We calculated the change in volume per atom and distance to the site's neighbours of 14 point defects in crystals that contain nitrogen with HSE06 in the unnamed plane-wave code, and the results are listed below.

```
crystal      crystal structure                      defect  change in volume (%)  mean distance to neighbours (Å)
Al4Ga3As4N3               Imm2                      25% Si                 -0.34                             2.46
Sc3GeN2               P6_3/mmc   O-doped, cell of 36 atoms                 -0.21                             2.27
Ta3N5                     Cmcm  Zr-doped, cell of 48 atoms                  0.78                             2.17
Sc3InN2               P6_3/mmc   C-doped, cell of 36 atoms                  0.95                             2.25
TiN                  rock salt                    6.25% Pd                  1.83                             2.26
Zr3InN2               P6_3/mmc   P-doped, cell of 36 atoms                  2.58                             2.47
Mg2PN3                  Cmc2_1                    6.25% Sb                  2.72                             2.40
Al6C3N2                   R-3m  Si-doped, cell of 44 atoms                  3.39                             2.24
BaCuN                     C2/c   P-doped, cell of 36 atoms                  3.42                             2.15
Hf8CN4                    R-3m  As-doped, cell of 26 atoms                  4.52                             2.47
MoN                   P6_3/mmc                      25% Lu                  6.73                             2.39
CuPN2                    I-42d                      25% Mo                  6.85                             1.91
Nb4N5                     I4/m                       20% P                 11.34                             2.39
Ti2AlN                P6_3/mmc                      25% Pb                 21.56                             3.07
```

Looking down the distance to the site's neighbours column, the largest value belongs to Ti2AlN with 25% Pb (3.07 Å) and the smallest to CuPN2 with 25% Mo (1.91 Å). For these crystals, the change in volume per atom and the distance to the site's neighbours appear to vary independently of each other. The mean distance to the site's neighbours is 2.59 Å among the 3 crystals that contain aluminium, compared with 2.28 Å among the rest. With change in volume per atom values of 6.73 % and 6.85 %, MoN with 25% Lu and CuPN2 with 25% Mo are hard to tell apart, but their distance to the site's neighbours of 2.39 Å and 1.91 Å sets them clearly apart.